Minimum direct gaps of crystals that contain arsenic

Using VASP with mBJ, the minimum direct gaps were calculated for 14 crystals that contain arsenic. The table shows the results. The crystal structures were relaxed beforehand with PBEsol, a different method from the one used for these values. Only the formula is needed for the mean atomic mass, so it does not depend on the calculations.

```json
[
  {"crystal": "InAs (wurtzite)", "minimum direct gap (eV)": 0.68, "mean atomic mass (u)": 94.87},
  {"crystal": "BaAgAs (P6_3/mmc)", "minimum direct gap (eV)": 0.77, "mean atomic mass (u)": 106.71},
  {"crystal": "CuAsS2 (R3m)", "minimum direct gap (eV)": 0.97, "mean atomic mass (u)": 50.65},
  {"crystal": "In2AsP (P-4m2)", "minimum direct gap (eV)": 1.10, "mean atomic mass (u)": 83.88},
  {"crystal": "ZnSnAsP (I2_12_12_1)", "minimum direct gap (eV)": 1.19, "mean atomic mass (u)": 72.50},
  {"crystal": "Al4SbAs2P (P-42m)", "minimum direct gap (eV)": 1.31, "mean atomic mass (u)": 51.31},
  {"crystal": "Ag3AsSe3 (R3c)", "minimum direct gap (eV)": 1.39, "mean atomic mass (u)": 90.78},
  {"crystal": "GaAlAs2 (P3m1)", "minimum direct gap (eV)": 1.57, "mean atomic mass (u)": 61.64},
  {"crystal": "Al3GaAs3P (Pm)", "minimum direct gap (eV)": 2.02, "mean atomic mass (u)": 50.80},
  {"crystal": "AlGa3AsP3 (R3m)", "minimum direct gap (eV)": 2.34, "mean atomic mass (u)": 50.50},
  {"crystal": "Al5As2P3 (I-4m2)", "minimum direct gap (eV)": 2.36, "mean atomic mass (u)": 37.77},
  {"crystal": "Al2GaAsP2 (I-4m2)", "minimum direct gap (eV)": 2.49, "mean atomic mass (u)": 43.43},
  {"crystal": "AlAs (zinc blende)", "minimum direct gap (eV)": 2.88, "mean atomic mass (u)": 50.95},
  {"crystal": "LaAsO4 (I4_1/a)", "minimum direct gap (eV)": 4.96, "mean atomic mass (u)": 46.30}
]
```

On the whole, the minimum direct gap is smaller where the mean atomic mass is higher. The tendency does not hold for Ag3AsSe3 and CuAsS2: Ag3AsSe3 has the higher mean atomic mass, 90.78 u against 50.65 u, but a larger minimum direct gap, 1.39 eV against 0.97 eV.